Listed below are the substitution energy and distance to the site's neighbours of 12 point defects in crystals that contain indium, as calculated with PBEsol in CP2K.

| crystal | crystal structure | defect | substitution energy (eV) | mean distance to neighbours (Å) |
|---|---|---|---|---|
| InP | zinc blende | Lu-doped, cell of 32 atoms | −1.2 | 2.624 |
| GaIn4SbP4 | R3m | O-doped, cell of 30 atoms | −0.9 | 2.252 |
| InCdSbTe | R3m | As-doped, cell of 28 atoms | −0.1 | 2.671 |
| InAs | wurtzite | Ga-doped, cell of 36 atoms | −0.1 | 2.511 |
| AlGaIn2Sb4 | Pmm2 | Mg-doped, cell of 32 atoms | 0.0 | 2.795 |
| InMo3Te3 | P6_3/m | Pb-doped, cell of 28 atoms | 0.5 | 3.503 |
| GaInTe2 | I4/mcm | Cd-doped, cell of 32 atoms | 0.5 | 3.422 |
| InNi3Sn2 | P6/mmm | Pb-doped, cell of 36 atoms | 0.9 | 2.686 |
| AlIn2AsP2 | P3m1 | Si-doped, cell of 24 atoms | 1.3 | 2.555 |
| InAgSe2 | I-42d | Hg-doped, cell of 40 atoms | 1.3 | 2.664 |
| In2AsN | R3m | C-doped, −2% biaxial strain in the (0001) plane, cell of 28 atoms | 1.6 | 2.242 |
| AlIn3P4 | P-43m | Ge-doped, cell of 32 atoms | 1.9 | 2.465 |

Looking at the substitution energy column, the values range from −1.2 eV for Lu-doped InP up to 1.9 eV for Ge-doped AlIn3P4. If you sort the crystals by distance to the site's neighbours, the substitution energy does not rise or fall in any clear pattern. If you take only the 3 crystals that contain antimony, the mean substitution energy is −0.3 eV, compared with 0.7 eV for the rest. A similar distance to the site's neighbours does not guarantee a similar substitution energy. O-doped GaIn4SbP4 and C-doped In2AsN have 2.252 Å and 2.242 Å, but −0.9 eV and 1.6 eV.

We treat neutral defects only, with energies for atoms exchanged with the pure elements.